## Crystals that contain gallium, formation energy, minimum direct gap and volume per atom from calculation

We report calculated formation energy, minimum direct gap and volume per atom for 9 crystals that contain gallium. Calculations used PBEsol+D3(BJ) in SIESTA.

```
crystal             formation energy (eV/atom)  minimum direct gap (eV)  volume per atom (Å³)
Ga4Sb2AsP (Pm)                           -0.17                    0.257                24.486
Ga2InAs3 (Imm2)                          -0.24                    0.193                24.214
Ga2TeSe (P-3m1)                          -0.37                    0.289                26.137
Al4GaAs3N2 (I-4m2)                       -0.47                    1.075                17.030
Ga2SeS (Cm)                              -0.66                    1.153                22.041
GaCuS2 (I-42d)                           -0.72                    1.200                18.012
Ga2O3 (Cmcm)                             -1.80                    1.411                 9.196
Ga3InO6 (Cm)                             -1.89                    1.773                11.381
Ga2O3 (C2/m)                             -1.99                    2.163                10.508
```

- The largest minimum direct gap is found for Ga2O3 (C2/m), the smallest minimum direct gap for Ga2InAs3.
- Crystals with a larger minimum direct gap tend to have a lower formation energy.
- Compared with Ga2InAs3, Ga4Sb2AsP has a larger minimum direct gap (0.257 eV against 0.193 eV), while its formation energy is higher (-0.17 eV/atom against -0.24 eV/atom).
- The minimum direct gap averages 1.782 eV over the 3 entries that contain oxygen and 0.695 eV over all other entries.